### Ionisation energy and mean nearest-neighbour distance for a set of films that contain tantalum

I calculated ionisation energy and mean nearest-neighbour distance for 10 films that contain tantalum with PBEsol, using VASP. The results are collected in the table below.

```
crystal           crystal structure    film  ionisation energy (eV)  mean nearest-neighbour distance (Å)
LiTaO2(11-20)              P6_3/mmc   7.2 Å                     3.2                                1.975
ScTaN2(11-20)              P6_3/mmc   6.1 Å                     3.5                                2.063
Ta2O5(010)                     Pmmn  19.5 Å                     5.6                                1.930
TaNbAg2O6(11-20)                R-3   5.5 Å                     5.7                                1.925
LaTaO4(001)                    C2/m  14.2 Å                     6.2                                2.004
LiTaO3(11-20)                   R3c   5.1 Å                     6.3                                1.866
TaVO5(010)                   P2_1/m   9.3 Å                     6.4                                1.792
TaNO(110)                      C2/m   3.7 Å                     6.4                                1.907
TaAlO4(001)                    P2/c   9.8 Å                     6.8                                1.866
MgTa2O6(100)               P4_2/mnm   4.7 Å                     8.1                                1.883
```

The ionisation energy and the mean nearest-neighbour distance tend to move in opposite directions: a higher ionisation energy usually comes with a smaller mean nearest-neighbour distance. This does not hold for MgTa2O6(100) and TaVO5(010). Although MgTa2O6(100) has the higher ionisation energy (8.1 eV against 6.4 eV), its mean nearest-neighbour distance of 1.883 Å is larger than that of TaVO5(010), 1.792 Å. Another exception concerns LaTaO4(001) and Ta2O5(010): LaTaO4(001) has the higher ionisation energy (6.2 eV against 5.6 eV), yet its mean nearest-neighbour distance is larger than that of Ta2O5(010) (2.004 Å against 1.930 Å). I find the largest mean nearest-neighbour distance for ScTaN2(11-20) (2.063 Å) and the smallest for TaVO5(010) (1.792 Å).